# Crystals of space group P4/nmm that contain oxygen: band gap, mean nearest-neighbour distance and formation energy

7 crystals of space group P4/nmm that contain oxygen were calculated with LDA in Quantum ESPRESSO. The table gives their band gap, mean nearest-neighbour distance and formation energy.

| crystal | band gap (eV) | mean nearest-neighbour distance (Å) | formation energy (eV/atom) |
|---|---|---|---|
| YClO | 4.70 | 2.4571 | -3.467 |
| PbO | 1.05 | 2.2955 | -1.332 |
| CrAg3ClO4 | 0.77 | 1.9846 | -1.076 |
| CrAg3BrO4 | 0.74 | 2.0085 | -1.055 |
| SnO | 0.00 | 2.2046 | -1.541 |
| ScFeAsO | 0.00 | 2.1711 | -1.908 |
| LaFeAsO | 0.00 | 2.3107 | -1.992 |

- YClO has the largest mean nearest-neighbour distance in the table, 2.4571 Å, and CrAg3ClO4 the smallest, 1.9846 Å.
- Where the mean nearest-neighbour distance is larger, the formation energy is usually lower.
- The trend breaks for PbO and ScFeAsO. Although the mean nearest-neighbour distance of PbO is larger, at 2.2955 Å against 2.1711 Å, its formation energy of -1.332 eV/atom is higher than the -1.908 eV/atom of ScFeAsO.

Whether every crystal here can actually be made is not settled by these calculations, and some are known only on paper.